Calculated elastic constant C13 and transverse speed of sound of crystals of space group P-62m

Calculations with MACE-MPA-0 in MACE 0.3.16 supplied the elastic constant C13 and transverse speed of sound shown below for 10 crystals of space group P-62m.

| crystal | C13 (GPa) | transverse speed of sound (km/s) |
|---|---|---|
| NiPtSi | 182.63 | 1.87 |
| Ti3Co3Si2Ge | 158.07 | 3.49 |
| HfRhSi | 157.28 | 2.83 |
| Ni2As | 139.71 | 1.45 |
| MnPdSi | 114.09 | 2.76 |
| FeNiSb | 83.04 | 1.62 |
| Y3TiO6 | 65.35 | 2.52 |
| Hf3Bi2S3 | 50.16 | 1.83 |
| Hf3Sb2S3 | 40.34 | 2.10 |
| Hf3As2S3 | 37.44 | 2.02 |

Across the table, the transverse speed of sound does not follow the elastic constant C13 in any evident way. The elastic constant C13 ranges from 37.44 GPa for Hf3As2S3 to 182.63 GPa for NiPtSi.